I ran PBE calculations in GPAW for 9 crystals that contain selenium, and the table gives the resulting density and band gap.

| crystal | structure | density (g/cm³) | band gap (eV) |
|---|---|---|---|
| AlGaSe3 | R3c | 5.11 | 0.000 |
| TaVTe4Se4 | P2 | 6.77 | 0.000 |
| InAuSe2 | P3m1 | 6.56 | 0.000 |
| CdHgSeS | R3m | 6.23 | 0.000 |
| MoSeO6 | P4/mmm | 4.22 | 0.000 |
| Na2OsSe4 | P-62m | 5.89 | 0.000 |
| LiSbSe2 | Cm | 4.87 | 0.191 |
| MgPb2Te2Se | I4mm | 6.95 | 0.269 |
| MgAlSe2I | P2/m | 3.91 | 1.001 |

The density ranges from 3.91 g/cm³ for MgAlSe2I to 6.95 g/cm³ for MgPb2Te2Se. I see no clear relation between the density and the band gap in this table.

Band gaps calculated with PBE are usually smaller than measured ones. Volumes obtained with PBE tend to be slightly larger than measured ones, so the densities come out slightly low.